For 13 crystals of space group P-3m1, the density, volume per atom and formation energy were calculated with PBEsol in Quantum ESPRESSO 7.5, and the results are collected below. The mean atomic mass in the table is not a result of the calculations but follows directly from the formula.

```
crystal     density (g/cm³)  mean atomic mass (u)  volume per atom (Å³)  formation energy (eV/atom)
Ag3Au5Sn8            10.447                 141.1                22.433                      -0.151
LiSbTe2               5.815                  96.0                27.405                      -0.437
SnPb2Se3              7.705                 128.3                27.660                      -0.506
In3Pd2                9.467                 111.5                19.550                      -0.508
Nb3P2C                6.875                  58.8                14.198                      -0.623
Al3Pd2                6.180                  58.8                15.788                      -0.786
NaLiS2                2.054                  23.5                19.005                      -0.874
Sc3Au2Pt             10.950                 120.6                18.296                      -0.948
ZrHfNbN3             10.000                  67.4                11.199                      -1.723
Sc2TiN3               4.781                  30.0                10.409                      -2.070
Ba3Nb2PbO9            6.678                  63.3                15.731                      -2.712
BaSr2V3O9             5.937                  40.6                11.362                      -2.854
Zr2HfO6               7.867                  50.8                10.716                      -3.527
```

Crystals with a higher formation energy tend to have a larger volume per atom as well. Not every pair fits, however. Compared with Sc3Au2Pt, Nb3P2C has the higher formation energy, -0.623 eV/atom against -0.948 eV/atom, and still its volume per atom of 14.198 Å³ is smaller than the 18.296 Å³ of Sc3Au2Pt. For SnPb2Se3 and In3Pd2, the formation energies nearly agree at -0.506 eV/atom and -0.508 eV/atom, while the volumes per atom, 27.660 Å³ and 19.550 Å³, are clearly apart. Among these crystals, Sc2TiN3 has the smallest volume per atom, 10.409 Å³, and SnPb2Se3 the largest, 27.660 Å³.